### Germanium-doped crystals: calculated change in volume per atom, gap between filled and empty levels and distance to the site's neighbours

For 10 germanium-doped crystals, we calculated the change in volume per atom, gap between filled and empty levels and distance to the site's neighbours using HSE06 as implemented in the unnamed code, and the results are collected here.

```
crystal,crystal structure,defect,change in volume (%),gap between filled and empty levels (eV),mean distance to neighbours (Å)
CaCuAs,P6_3/mmc,"Ge-doped, cell of 24 atoms",0.679,0.000,2.40
Sn2Pb4Te5Se,P3m1,"Ge-doped, cell of 36 atoms",-0.387,0.892,3.14
Ca3SnO,Pm-3m,"Ge-doped, cell of 40 atoms",-0.832,0.416,3.37
CdSnP2,I-42d,"Ge-doped, cell of 40 atoms",-1.223,1.204,2.36
InSb,wurtzite,"Ge-doped, cell of 36 atoms",-1.102,0.000,2.64
SiC,P3m1,"Ge-doped, cell of 70 atoms",2.300,2.240,2.18
Cu2ZnSnS4,I-4,"Ge-doped, cell of 32 atoms",2.231,0.945,2.58
MgSiO3,Cmcm,"Ge-doped, cell of 30 atoms",2.105,6.449,1.88
YAl3B4O12,R32,"Ge-doped, cell of 40 atoms",2.760,2.326,1.73
TiO2,I4_1/amd,"Ge-doped, cell of 30 atoms",6.846,1.235,2.48
```

The mean gap between filled and empty levels comes to 2.607 eV across the 4 crystals that contain oxygen, and to 0.880 eV across the others. Crystals with a larger distance to the site's neighbours tend to have a smaller gap between filled and empty levels. The trend does not hold for Ge-doped Sn2Pb4Te5Se and Ge-doped CaCuAs. Although Ge-doped Sn2Pb4Te5Se has the larger distance to the site's neighbours (3.14 Å versus 2.40 Å), its gap between filled and empty levels of 0.892 eV is larger than the 0.000 eV of Ge-doped CaCuAs.